The table below lists the minimum optical phonon frequency, volume per atom and density of 16 crystals that contain antimony, calculated with SevenNet-l3i5 in SevenNet.

```
crystal,min. optical phonon at Γ (cm⁻¹),volume per atom (Å³),density (g/cm³)
Zn3AuSbO6 (R-3c),-93.52,13.2,6.990
Zn2SbAsO7 (C2/m),30.11,13.3,4.978
In8SbN7 (Cm),29.88,18.1,6.541
ScGeSbS4 (I-4m2),-164.94,22.1,3.937
LaAlNiSb (Pmn2_1),42.18,22.5,6.403
K3SbO3 (I-43m),41.02,22.5,3.021
YGeSbS4 (I-4m2),-189.04,23.4,4.175
GeSb2S4 (I-4m2),-173.96,23.8,4.438
Ga3Sb2P (Imm2),61.79,26.3,5.096
Au2PbSbP (Amm2),-44.49,26.5,9.450
AuSn2Sb2 (Aea2),15.81,26.5,8.489
CuSbSe2 (R3m),-25.73,26.9,5.306
GeSb2Te2Se2 (I-4m2),-102.12,28.7,6.022
Ta3SbSe10 (Pmm2),-137.14,31.4,5.492
GeBiSbTe4 (P2),-40.69,34.0,6.384
SrSn2Sb2 (P-3m1),47.21,34.0,5.551
```

Across the table, the density gave no clear indication of the minimum optical phonon frequency. Although their densities were close, 5.492 g/cm³ for Ta3SbSe10 and 5.551 g/cm³ for SrSn2Sb2, the minimum optical phonon frequency differed clearly: -137.14 cm⁻¹ against 47.21 cm⁻¹. We recorded imaginary phonon frequencies as negative numbers in the table. Any such value indicated that the structure was not stable as it stood.